The following table gives the volume per atom, band gap and formation energy of 8 crystals that contain selenium, as calculated in SIESTA 5.4.2 with BLYP+D3.

| crystal | structure | volume per atom (Å³) | band gap (eV) | formation energy (eV/atom) |
|---|---|---|---|---|
| Cu2ZnSnSe4 | I-4 | 23.528 | 0.000 | -0.406 |
| ZnPbTeSe | Pmm2 | 29.841 | 0.000 | -0.464 |
| AlInCu2Se4 | I-4 | 23.488 | 0.384 | -0.648 |
| Zn6Cd2TeSeS6 | Pm | 23.012 | 0.630 | -0.848 |
| Cd12TeSeS10 | P1 | 26.686 | 0.866 | -0.834 |
| ZnSe | wurtzite | 23.356 | 1.359 | -0.735 |
| MgZnSe2 | Pca2_1 | 24.786 | 2.140 | -1.147 |
| MgSe | wurtzite | 26.138 | 2.947 | -1.574 |

In most cases, a larger band gap goes together with a lower formation energy. Compare ZnSe and Zn6Cd2TeSeS6: the band gap is larger for ZnSe (1.359 eV as opposed to 0.630 eV), yet the formation energy of ZnSe is higher, at -0.735 eV/atom against -0.848 eV/atom. It should be kept in mind that some of these crystals exist only on paper. Calculations like these cannot show whether they can be made.